Computed mean nearest-neighbour distance, surface energy and band gap of selected films with (101) faces that contain oxygen

Listed below are 11 films with (101) faces that contain oxygen together with their mean nearest-neighbour distance, surface energy and band gap. All values were obtained from r2SCAN calculations performed in VASP.

| crystal | crystal structure | film | mean nearest-neighbour distance (Å) | surface energy (J/m²) | band gap (eV) |
|---|---|---|---|---|---|
| CaWO4(101) | I4_1/a | 14.2 Å | 1.892 | 0.703 | 4.6 |
| NaReO4(101) | I4_1/a | 9.8 Å | 1.849 | 0.226 | 4.1 |
| GeO2(101) | rutile | 4.8 Å | 1.738 | 1.228 | 4.0 |
| ZrGeO4(101) | I4_1/a | 4.4 Å | 1.796 | 1.233 | 3.8 |
| Hf2N2O(101) | I4/mmm | 7.4 Å | 1.993 | 1.188 | 3.0 |
| TeO2(101) | P4_12_12 | 8.1 Å | 1.884 | 0.389 | 2.8 |
| Bi2SeO2(101) | I4/mmm | 7.4 Å | 2.302 | 0.430 | 2.2 |
| SnO2(101) | rutile | 5.3 Å | 2.002 | 1.643 | 1.4 |
| Bi2TeO2(101) | I4/mmm | 3.8 Å | 2.309 | 0.391 | 1.1 |
| CuO(101) | P4_2/mmc | 15.1 Å | 1.896 | 0.815 | 0.0 |
| PtO(101) | P4_2/mmc | 10.7 Å | 2.016 | 1.114 | 0.0 |

Across the table, the band gap mostly falls as the mean nearest-neighbour distance rises, though not in every case. One case that departs from this is Bi2SeO2(101), whose mean nearest-neighbour distance of 2.302 Å exceeds the 1.896 Å of CuO(101), while its band gap of 2.2 eV is larger than the 0.0 eV of CuO(101). A further exception concerns CaWO4(101) and ZrGeO4(101). CaWO4(101) has the larger mean nearest-neighbour distance (1.892 Å against 1.796 Å), yet its band gap is larger (4.6 eV against 3.8 eV). A similar mean nearest-neighbour distance does not imply a similar band gap: TeO2(101) (1.884 Å, 2.8 eV) and CuO(101) (1.896 Å, 0.0 eV) are an example.